# Table: mean nearest-neighbour distance and surface energy for films that contain rubidium

The table lists mean nearest-neighbour distance and surface energy for 6 films that contain rubidium, calculated with PET-MAD-S 1.6 in UPET 0.3.1.

```
crystal            crystal structure    film  mean nearest-neighbour distance (Å)  surface energy (J/m²)
RbBr(001)                  rock salt  17.0 Å                                 3.44                    0.1
RbC2N3(010)                     Pbcm   9.8 Å                                 1.48                    0.1
Rb2LiRhCl6(10-10)              P-3m1  11.9 Å                                 2.57                    0.2
Rb2K3Cl5(010)                   C2/m   8.0 Å                                 3.24                    0.2
Cs4RbF5(010)                    C2/m   6.4 Å                                 2.86                    0.4
RbLaS2(11-20)                   R-3m   8.5 Å                                 2.89                    0.7
```

Sorted by mean nearest-neighbour distance, the crystals show no clear pattern in surface energy. The mean nearest-neighbour distance hardly separates Cs4RbF5(010) (2.86 Å) from RbLaS2(11-20) (2.89 Å), yet the surface energy does: 0.4 J/m² for the first, 0.7 J/m² for the second. The mean nearest-neighbour distance ranges from 1.48 Å for RbC2N3(010) to 3.44 Å for RbBr(001).